Here are the degree of spin polarisation near the Fermi level and volume per atom of 8 crystals that contain vanadium, as obtained from AM05 calculations with SIESTA.

```
crystal     structure  degree of spin polarisation (%)  volume per atom (Å³)
ZrVW2Si4           Pm                                7                 14.45
VGeSn            Fdd2                               31                 16.98
V2Sb2P3Cl3       Pmm2                               44                 22.05
VSnS4            Cmmm                               61                 20.64
VFe         CsCl type                               61                 11.46
LaVO3            R-3c                               85                 11.71
VSnO4            Cmmm                              100                 11.15
VBO3             R-3c                              100                  8.78
```

There is a tendency for the volume per atom to be smaller where the degree of spin polarisation near the Fermi level is higher. Compare V2Sb2P3Cl3 with ZrVW2Si4: at 44 % against 7 %, the degree of spin polarisation near the Fermi level of V2Sb2P3Cl3 is higher, while its volume per atom of 22.05 Å³ is larger than the 14.45 Å³ of ZrVW2Si4. The mean degree of spin polarisation near the Fermi level is 95 % among the 3 crystals that contain oxygen and 41 % among the others.